**Crystals of space group I4/mmm that contain oxygen: elastic constant C12, density and maximum zone-centre phonon frequency without LO shift**

Calculations with MACE-MPA-0 in MACE supplied the elastic constant C12, density and maximum zone-centre phonon frequency without LO shift for the 6 crystals of space group I4/mmm that contain oxygen listed here.

```
crystal     C12 (GPa)  density (g/cm³)  max. phonon at Γ, no LO shift (cm⁻¹)
Li2PbSb2O7         82            6.429                                 703.6
Al2SeO2           106            4.399                                 654.7
Ba3Sc2O6           90            5.215                                 613.3
Sr3Rh2O7           81            5.907                                 553.2
In2TeO2            84            7.191                                 505.5
ZnCd4O5            94            7.604                                 502.3
```

Among these crystals, Li2PbSb2O7 has the highest maximum zone-centre phonon frequency without LO shift, at 703.6 cm⁻¹, and ZnCd4O5 the lowest, at 502.3 cm⁻¹. The table points to an inverse tendency: the density mostly declines as the maximum zone-centre phonon frequency without LO shift grows. The tendency does not hold everywhere. For Li2PbSb2O7, the maximum zone-centre phonon frequency without LO shift is 703.6 cm⁻¹, above the 613.3 cm⁻¹ of Ba3Sc2O6, but the density of Li2PbSb2O7, 6.429 g/cm³, is higher than that of Ba3Sc2O6, 5.215 g/cm³.